## Computed formation energy and density of crystals of space group P-3m1

The table below lists the formation energy and density of 16 crystals of space group P-3m1, calculated with LDA in CP2K.

```json
[
  {"crystal": "BSbAs2", "formation energy (eV/atom)": 0.27, "density (g/cm³)": 6.312},
  {"crystal": "SiGe2", "formation energy (eV/atom)": 0.01, "density (g/cm³)": 4.568},
  {"crystal": "GeSb4Te4", "formation energy (eV/atom)": -0.08, "density (g/cm³)": 6.650},
  {"crystal": "V2Ge2Te5", "formation energy (eV/atom)": -0.08, "density (g/cm³)": 6.657},
  {"crystal": "TiAl2", "formation energy (eV/atom)": -0.17, "density (g/cm³)": 3.584},
  {"crystal": "GeSeS", "formation energy (eV/atom)": -0.25, "density (g/cm³)": 5.055},
  {"crystal": "Zn3Se2S", "formation energy (eV/atom)": -0.49, "density (g/cm³)": 6.263},
  {"crystal": "YGa5N6", "formation energy (eV/atom)": -0.57, "density (g/cm³)": 7.174},
  {"crystal": "Pb3SeS2", "formation energy (eV/atom)": -0.58, "density (g/cm³)": 8.356},
  {"crystal": "Sc2Ge2Te5", "formation energy (eV/atom)": -0.71, "density (g/cm³)": 5.939},
  {"crystal": "AlBN2", "formation energy (eV/atom)": -0.74, "density (g/cm³)": 2.311},
  {"crystal": "ZrTiSe2S2", "formation energy (eV/atom)": -1.47, "density (g/cm³)": 4.865},
  {"crystal": "Zr4SeC2S", "formation energy (eV/atom)": -1.48, "density (g/cm³)": 6.846},
  {"crystal": "Y2Se3", "formation energy (eV/atom)": -1.81, "density (g/cm³)": 5.506},
  {"crystal": "Y2S3", "formation energy (eV/atom)": -2.21, "density (g/cm³)": 4.170},
  {"crystal": "YSc5N6", "formation energy (eV/atom)": -2.34, "density (g/cm³)": 4.839}
]
```

The density ranges from 2.311 g/cm³ for AlBN2 to 8.356 g/cm³ for Pb3SeS2. Comparing the density with the formation energy, there is no clear relation between them for this set of crystals.